### Crystals of space group Fm-3m: elastic constant C44 and shear modulus

The table below lists the elastic constant C44 and shear modulus of 9 crystals of space group Fm-3m, all calculated with PBE in VASP 6.6.1.

| crystal | C44 (GPa) | shear modulus (GPa) |
|---|---|---|
| Cs2HfCl6 | 4.9 | 4.39 |
| Rb2WBr6 | 6.0 | 4.71 |
| K2ReBr6 | 6.1 | 5.11 |
| Tl2WCl6 | 7.0 | 5.43 |
| Cs2CdHgF6 | 16.3 | 18.53 |
| Cs2GaAgF6 | 16.5 | 10.30 |
| Ba6SnPbO2 | 26.7 | 25.55 |
| Mg7Ti | 39.7 | 22.75 |
| Fe3Ge | 129.7 | 57.47 |

Where the elastic constant C44 is higher, the shear modulus tends to be higher too. The trend does not hold for Cs2GaAgF6 and Cs2CdHgF6. The elastic constant C44 of Cs2GaAgF6 (16.5 GPa) exceeds that of Cs2CdHgF6 (16.3 GPa), while the shear modulus of Cs2GaAgF6 (10.30 GPa) is lower than the 18.53 GPa of Cs2CdHgF6. Between Cs2HfCl6, at 4.39 GPa, and Fe3Ge, at 57.47 GPa, lie the shear moduli of all the other crystals.